This report covers 6 films that contain hafnium. For each of them I calculated the work function and density of states near the Fermi level with WC in SIESTA, and the table gives the values. Before these calculations, the structures had been relaxed with r2SCAN.

| crystal | crystal structure | film | work function (eV) | DOS within 0.2 eV of the Fermi level (states/eV per atom) |
|---|---|---|---|---|
| HfTiN2(010) | Pmmn | 6.6 Å | 2.339 | 0.37 |
| HfTaNbC3(010) | Imm2 | 11.2 Å | 3.373 | 0.41 |
| HfCo4Ge6(001) | I-42m | 12.8 Å | 4.872 | 0.45 |
| HfWO4(010) | Cmmm | 13.9 Å | 3.425 | 0.63 |
| HfCoNiSi2(010) | C2/m | 5.5 Å | 4.460 | 0.91 |
| ZrHfCo4Si4(010) | C2/m | 3.7 Å | 4.543 | 0.94 |

The density of states near the Fermi level ranges from 0.37 states/eV per atom for HfTiN2(010) to 0.94 states/eV per atom for ZrHfCo4Si4(010). Broadly, a crystal with a higher density of states near the Fermi level also has a larger work function in these results. The trend fails for HfCoNiSi2(010) and HfCo4Ge6(001). HfCoNiSi2(010) leads in density of states near the Fermi level, 0.91 states/eV per atom to 0.45 states/eV per atom, and yet its work function of 4.460 eV is smaller than the 4.872 eV of HfCo4Ge6(001).